The values in the table were not taken from experiment but calculated with rVV10 in Quantum ESPRESSO: they gave the density, volume per atom and minimum direct gap of 8 crystals that contain calcium. We obtained the mean atomic mass from the formula of each crystal, not from the calculations.

| crystal | structure | density (g/cm³) | volume per atom (Å³) | minimum direct gap (eV) | mean atomic mass (u) |
|---|---|---|---|---|---|
| BaCaTi2O6 | P4/mmm | 4.93 | 12.431 | 2.033 | 37 |
| SrCaTe2 | P4/mmm | 4.49 | 35.422 | 1.544 | 96 |
| Ca2GeSnF8 | P4mm | 4.11 | 14.266 | 3.753 | 35 |
| CaCdC2O6 | R-3 | 3.74 | 12.114 | 4.043 | 27 |
| SrCaS2 | P4/mmm | 3.12 | 25.560 | 2.361 | 48 |
| Ca3H2I4 | I4/mmm | 3.06 | 37.942 | 2.611 | 70 |
| CaMgC2O6 | R-3 | 2.83 | 10.817 | 5.418 | 18 |
| CaZnCl4 | P2/m | 2.80 | 24.420 | 3.362 | 41 |

On the whole, the minimum direct gap was smaller where the mean atomic mass was higher. Comparing Ca3H2I4 with BaCaTi2O6 gave a counterexample. The mean atomic mass of Ca3H2I4, 70 u, was higher than that of BaCaTi2O6, 37 u, whereas its minimum direct gap, 2.611 eV, was larger than the 2.033 eV found for BaCaTi2O6.

Reading down the column, we found the largest minimum direct gap for CaMgC2O6 (5.418 eV) and the smallest minimum direct gap for SrCaTe2 (1.544 eV). The 3 crystals that contain oxygen had a mean minimum direct gap of 3.831 eV, against 2.726 eV for the rest.